### Computed values of minimum direct gap, electron affinity and mean nearest-neighbour distance for films that contain arsenic

For 18 films that contain arsenic, the minimum direct gap, electron affinity and mean nearest-neighbour distance were calculated with r2SCAN in the unnamed plane-wave code, and the results are collected in the following table.

| crystal | crystal structure | film | minimum direct gap (eV) | electron affinity (eV) | mean nearest-neighbour distance (Å) |
|---|---|---|---|---|---|
| GaIn4Bi3As2(100) | I-4m2 | 9.2 Å | 0.2 | 4.032 | 2.73 |
| AlGaAsN(11-20) | P3m1 | 9.0 Å | 0.4 | 4.606 | 2.01 |
| ZnSnSbAs(11-20) | R3m | 10.6 Å | 0.5 | 4.522 | 2.56 |
| ZnAl4As4Se(11-20) | R3m | 6.0 Å | 0.7 | 4.818 | 2.41 |
| Al4GaAsP4(11-20) | R3m | 5.8 Å | 0.7 | 5.018 | 2.35 |
| Zn2GeSnAs4(100) | I-4 | 11.5 Å | 0.8 | 4.599 | 2.45 |
| Ba2MgAs2(100) | Cmc2_1 | 9.1 Å | 0.8 | 2.458 | 2.85 |
| Al2GaIn2As5(11-20) | R3m | 6.2 Å | 0.9 | 4.667 | 2.49 |
| Ga2In3As5(100) | Imm2 | 6.3 Å | 0.9 | 4.475 | 2.52 |
| CdGeAs2(110) | – | 8 Å, As at the surface | 1.0 | 4.391 | 2.46 |
| Ga2BSbAs2(11-20) | P3m1 | 9.7 Å | 1.1 | 4.154 | 2.27 |
| AlInSbAs(11-20) | P3m1 | 10.8 Å | 1.2 | 3.981 | 2.54 |
| Ba2CdAs2(100) | Cmc2_1 | 4.6 Å | 1.3 | 1.272 | 2.83 |
| BaHfAs2(11-20) | R-3m | 4.0 Å | 1.3 | 2.679 | 2.76 |
| Sr2ZnAsP(110) | Cmc2_1 | 8.2 Å | 1.4 | 1.656 | 2.59 |
| Ga2InAs2P(11-20) | P3m1 | 8.2 Å | 1.6 | 3.788 | 2.43 |
| AlGa3As2P2(010) | Cm | 7.9 Å | 1.8 | 4.062 | 2.36 |
| Al4Sb3As(11-20) | R3m | 4.3 Å | 2.0 | 3.650 | 2.53 |

The values of the electron affinity extend from 1.272 eV, obtained for Ba2CdAs2(100), up to 5.018 eV, obtained for Al4GaAsP4(11-20). Crystals with a larger mean nearest-neighbour distance tend to have a smaller electron affinity. An exception is provided by ZnSnSbAs(11-20) and Ga2InAs2P(11-20). The mean nearest-neighbour distance is larger for ZnSnSbAs(11-20), at 2.56 Å compared with 2.43 Å, yet the electron affinity of ZnSnSbAs(11-20) is larger, at 4.522 eV compared with 3.788 eV. The mean electron affinity is 2.136 eV among the 3 crystals that contain barium and 4.161 eV among the remaining ones.